We run GPAW 26.7.0 with PBEsol on 11 crystals of space group Cm that contain arsenic and report their calculated band gaps in the table. The mean atomic mass does not come from the calculations but follows from the formula. As is usual for PBEsol, the calculated band gaps tend to fall below measured values.

\begin{tabular}{lrr}
\hline
crystal & mean atomic mass (u) & band gap (eV) \\
\hline
Ga4Sb3As & 90 & 0.00 \\
Mn2CuAsSe4 & 71 & 0.26 \\
Al7GaSb4As4 & 65 & 0.46 \\
Ta3Nb2VAsP5 & 84 & 0.00 \\
Ga3SbAsP & 73 & 0.40 \\
Al4SbAs2P & 51 & 0.81 \\
TaNbSbAs2P & 96 & 0.00 \\
AlBSbAs & 59 & 0.00 \\
AlIn3SbAsP2 & 79 & 0.22 \\
GaAl3As4 & 56 & 1.33 \\
GaIn3As4 & 89 & 0.00 \\
\hline
\end{tabular}

The 5 crystals that contain aluminium have a mean band gap of 0.56 eV, the others one of 0.11 eV. Crystals with a higher mean atomic mass mostly have a smaller band gap. Ga3SbAsP and AlBSbAs run against this tendency: Ga3SbAsP has the higher mean atomic mass of the two (73 u against 59 u), yet its band gap, 0.40 eV, is larger than that of AlBSbAs, 0.00 eV.